**Calculated minimum optical phonon frequency, Debye temperature, Poisson's ratio and bulk modulus of crystals of space group Pm**

We calculated the minimum optical phonon frequency, Debye temperature, Poisson's ratio and bulk modulus of 15 crystals of space group Pm with PET-OMat-S, using UPET 0.3.1. The results are given in the table.

```
crystal      min. optical phonon at Γ (cm⁻¹)  elastic Debye temperature (K)  Poisson's ratio  bulk modulus (GPa)
Ni2CuAg3Sn2                             42.3                          173.7            0.424              100.53
Nb3IrSi4                                64.6                          361.2            0.362              186.59
CoNi2PdB4                              147.1                          557.0            0.337              250.28
Ni3PdRu4Si4                             99.8                          429.6            0.335              211.45
TiSiC2                                  95.3                          634.4            0.334              175.64
CoNi3Si2Ge2                            124.5                          432.0            0.318              156.51
Hf2VNiSi4                               85.5                          350.9            0.317              127.51
AlIn7AsN7                               41.6                          350.5            0.315              106.58
Ti3IrSi4                               105.0                          447.3            0.309              156.90
Co6Pd2Si7Ge                            111.6                          474.7            0.308              171.65
Ti7NiSi8                                70.9                          549.3            0.284              142.18
Sb2Te2Se                                37.8                          116.9            0.263               13.14
Ge12SnPb3                               25.1                          230.5            0.262               47.19
ZrNb3Si4                               154.2                          530.1            0.254              173.23
AlGa5As5P                               53.8                          339.8            0.239               63.52
```

The highest bulk modulus in the table is that of CoNi2PdB4, 250.28 GPa. The lowest is that of Sb2Te2Se, 13.14 GPa. The Debye temperature and the bulk modulus tend to rise together. An exception is Ti7NiSi8. Its Debye temperature is higher than that of Nb3IrSi4 (549.3 K against 361.2 K), but its bulk modulus is lower: 142.18 GPa against 186.59 GPa. Co6Pd2Si7Ge and Ni3PdRu4Si4 are also an exception. Co6Pd2Si7Ge has the higher Debye temperature (474.7 K against 429.6 K), yet its bulk modulus is lower (171.65 GPa against 211.45 GPa). The mean bulk modulus is 211.13 GPa over the 3 crystals that contain palladium and 120.79 GPa over the remaining ones.